Comparing density of states near the Fermi level and Fermi velocity among crystals of two elements

Using PySCF 2.15.1 with LDA, the density of states near the Fermi level and Fermi velocity were calculated for 13 crystals of two elements, and the results are gathered in the table. The structures used here come from a prior relaxation with r2SCAN+D3(BJ).

| crystal | structure | DOS within 0.2 eV of the Fermi level (states/eV per atom) | mean Fermi velocity (×10⁵ m/s) |
|---|---|---|---|
| HfTe2 | R-3m | 0.207 | 4.40 |
| GeC | NiAs type | 0.258 | 6.64 |
| HfTe2 | CdI2 type | 0.268 | 4.23 |
| CuTe | Pmmn | 0.355 | 7.25 |
| GeC | WC type | 0.365 | 10.25 |
| GeC | rock salt | 0.416 | 6.95 |
| SiTe2 | CdI2 type | 0.421 | 5.17 |
| AsS | NiAs type | 0.453 | 8.97 |
| TaS2 | CdI2 type | 0.474 | 5.62 |
| InS | rock salt | 0.484 | 8.06 |
| HgCl | rock salt | 0.577 | 5.99 |
| CuSe | P4/nmm | 0.666 | 4.62 |
| AsS | wurtzite | 0.757 | 3.64 |

Within this table, the density of states near the Fermi level and the Fermi velocity show no clear relation to each other. Splitting the table helps here: the 3 crystals that contain germanium average 7.95 ×10⁵ m/s in Fermi velocity, the remaining ones 5.79 ×10⁵ m/s.